Below are the substitution energy and distance to the site's neighbours of 15 calcium-doped crystals. We calculated them with PET-MAD-S 1.6, using UPET 0.3.1.

| crystal | crystal structure | defect | substitution energy (eV) | mean distance to neighbours (Å) |
|---|---|---|---|---|
| Y4ZrHfO10 | Amm2 | Ca-doped, cell of 32 atoms | 3.5 | 2.3347 |
| YSc2InN4 | I4/mmm | Ca-doped, cell of 32 atoms | 2.2 | 2.4484 |
| LaP | rock salt | Ca-doped, cell of 32 atoms | 1.3 | 3.0310 |
| LaPd2Sb2 | P4/nmm | Ca-doped, cell of 30 atoms | 1.0 | 3.5833 |
| LaIn3 | Cu3Au type | Ca-doped, cell of 32 atoms | 0.9 | 3.3134 |
| LaB6 | Pm-3m | Ca-doped, cell of 56 atoms | 0.7 | 3.0556 |
| Sr2TiNbO6 | I4/m | Ca-doped, cell of 30 atoms | 0.5 | 2.7824 |
| BaSrBi6 | P4/mmm | Ca-doped, cell of 32 atoms | 0.4 | 3.4745 |
| SrGe2 | CdI2 type | Ca-doped, cell of 27 atoms | 0.1 | 3.1205 |
| SrSi2 | I4_1/amd | Ca-doped, cell of 30 atoms | 0.1 | 3.2638 |
| SrCd | CsCl type | Ca-doped, cell of 32 atoms | 0.0 | 3.4066 |
| K4BrCl3 | R-3m | Ca-doped, +1% biaxial strain in the (0001) plane, cell of 32 atoms | -0.2 | 2.8061 |
| Cs2SeBr6 | Fm-3m | Ca-doped, cell of 36 atoms | -0.8 | 3.6823 |
| NaLiAg2Cl4 | Pmm2 | Ca-doped, cell of 32 atoms | -1.5 | 2.7506 |
| Na3WN3 | Cc | Ca-doped, cell of 28 atoms | -1.7 | 2.4157 |

The distance to the site's neighbours ranges from 2.3347 Å for Ca-doped Y4ZrHfO10 to 3.6823 Å for Ca-doped Cs2SeBr6. There is no clear link between distance to the site's neighbours and substitution energy in this table.